The mean nearest-neighbour distance and electron affinity of 6 films with (111) faces were calculated with LDA, using CP2K 2026.2, and are collected in the table.

| crystal | crystal structure | film | mean nearest-neighbour distance (Å) | electron affinity (eV) |
|---|---|---|---|---|
| CaF2(111) | – | 9 Å, F at the surface | 2.3057 | 1.48 |
| Mg2C(111) | antifluorite | 18.8 Å | 2.3332 | 1.67 |
| CaCl2(111) | fluorite | 7.6 Å | 2.8322 | 2.50 |
| Ca3Cl2F4(111) | – | 9 Å, Cl at the surface | 2.3923 | 3.51 |
| Ca3Br2F4(111) | – | 9 Å, Br at the surface | 2.4240 | 3.74 |
| Ag2O(111) | Pn-3m | 8.1 Å | 2.0324 | 4.93 |

The electron affinity ranges from 1.48 eV for CaF2(111) to 4.93 eV for Ag2O(111). The mean nearest-neighbour distance does not follow the electron affinity in any evident way in these data.